### Table of band gap, mean nearest-neighbour distance and density for crystals of three elements

Below are the band gap, mean nearest-neighbour distance and density of 18 crystals of three elements. All values come from PBE+D3(BJ) calculations run in SIESTA.

```
crystal   structure  band gap (eV)  mean nearest-neighbour distance (Å)  density (g/cm³)
Ge3Sn8C3         Cm           0.00                                 2.33             5.95
Hg4Te3Se      I-42m           0.00                                 2.72             8.02
In4As3P         R3m           0.00                                 2.63             5.24
CaGa2As2       R-3m           0.00                                 2.59             4.75
Mg6SiGe2       Immm           0.39                                 2.74             2.78
Al2CdTe4        I-4           1.80                                 2.67             5.01
MgGeN2         P3m1           0.00                                 1.90             4.23
AlB3N4        P-43m           3.64                                 1.64             3.42
InAgO2         R-3m           0.19                                 2.13             6.94
Si3Ge3N8         R3           2.90                                 1.78             4.62
Cd4SO3        P-43m           0.00                                 2.27             5.92
AlInAs2      Pmn2_1           0.67                                 2.51             4.69
MgSiN2          R3m           1.48                                 1.79             3.06
K3BrCl2        Immm           4.90                                 3.14             2.29
Na2SeO4        Fddd           2.86                                 1.89             3.16
CsRbH2         R-3m           2.51                                 3.05             3.15
CdHg4Se5      I-4m2           0.00                                 2.68             7.34
MgGeO3          R32           2.59                                 1.96             4.83
```

The density is highest for Hg4Te3Se (8.02 g/cm³) and lowest for K3BrCl2 (2.29 g/cm³). Crystals with a larger band gap tend to have a lower density, though not in every case. The trend does not hold for Si3Ge3N8 and Mg6SiGe2. The band gap is 2.90 eV for Si3Ge3N8 and 0.39 eV for Mg6SiGe2, while the density is 4.62 g/cm³ for Si3Ge3N8, which is higher than the 2.78 g/cm³ of Mg6SiGe2.